# Densities of crystals that contain titanium

For 15 crystals that contain titanium, the table reports densities as obtained from calculations with PBEsol. These calculations were carried out in VASP. The mean atomic mass requires no calculation beyond the formula of each crystal.

| crystal | structure | density (g/cm³) | mean atomic mass (u) |
|---|---|---|---|
| TiSiO4 | I-4 | 1.9 | 23.32 |
| SrTi2GeO6 | P4mm | 4.6 | 35.20 |
| TiVMoN3 | P3m1 | 7.1 | 39.46 |
| TiNb2Al9 | C2/m | 4.2 | 39.71 |
| Ti3Nb5N8 | P2/m | 7.4 | 45.01 |
| Ti4NiP | P4/mcc | 5.4 | 46.86 |
| LaTiO3 | Pnma | 6.5 | 46.95 |
| La3Ti2N3O4 | I-4m2 | 6.6 | 51.54 |
| HfTiMo2Si8 | P2 | 6.4 | 53.58 |
| Ti2ZnNi | P4/mmm | 6.5 | 54.95 |
| HfTiW2O8 | Pm | 8.9 | 60.17 |
| Ti3Ru2 | I4/mmm | 7.9 | 69.15 |
| HfTi3Se8 | I-42m | 6.1 | 79.49 |
| Hf3TiAl2C2 | P-6m2 | 8.8 | 82.67 |
| TiPd5 | F-43m | 10.4 | 96.66 |

Across the table, the density is highest for TiPd5 and lowest for TiSiO4. The two values are 10.4 g/cm³ and 1.9 g/cm³. Crystals with a higher mean atomic mass tend to have a higher density.

HfTi3Se8 runs against this tendency when compared with Ti3Nb5N8. Its mean atomic mass is higher, with 79.49 u as opposed to 45.01 u. Its density, however, is lower, with 6.1 g/cm³ as opposed to 7.4 g/cm³. Density equals mean atomic mass divided by volume per atom. For HfTi3Se8 the volume per atom is 21.5 Å³, compared with 10.1 Å³ for Ti3Nb5N8. This larger volume outweighs the heavier atoms of HfTi3Se8. HfTi3Se8 is therefore the less dense crystal.